The table below lists the effective electron mass, mean nearest-neighbour distance, effective hole mass and formation energy of 11 crystals of four elements, all of which I calculated with r2SCAN in VASP.

| crystal | structure | electron mass (mₑ) | mean nearest-neighbour distance (Å) | hole mass (mₑ) | formation energy (eV/atom) |
|---|---|---|---|---|---|
| KIn3P2Te2 | P-4m2 | 0.134 | 2.74 | 0.9 | -0.54 |
| Al3InSb3As | Cm | 0.121 | 2.60 | 0.2 | -0.30 |
| ZnInAsTe | R3m | 0.050 | 2.54 | 0.3 | -0.47 |
| La2ScAlS6 | P4/mmm | 0.469 | 2.54 | 0.5 | -1.86 |
| ScTlAg2S4 | I-4 | 0.374 | 2.49 | 1.9 | -0.75 |
| KMgScN2 | P-4m2 | 0.423 | 2.30 | 1.7 | -1.00 |
| ZrHf2Ti2O10 | R3m | 1.722 | 2.11 | 0.7 | -3.51 |
| AlGaIn4N6 | P3 | 0.104 | 2.01 | 0.3 | -0.43 |
| ZnCuSn4O10 | Amm2 | 0.257 | 2.00 | 3.7 | -1.62 |
| HfAl2PbO6 | I-42m | 1.009 | 1.99 | 0.8 | -2.86 |
| NaLiB2C2 | P-3m1 | 0.438 | 1.90 | 0.6 | -0.33 |

In general I found that a higher formation energy goes together with a smaller effective electron mass, but not in every case. For NaLiB2C2 and KIn3P2Te2, the relation is reversed. The formation energy of NaLiB2C2 is higher (-0.33 eV/atom against -0.54 eV/atom), but its effective electron mass is larger (0.438 mₑ against 0.134 mₑ). The formation energy ranges from -3.51 eV/atom for ZrHf2Ti2O10 to -0.30 eV/atom for Al3InSb3As.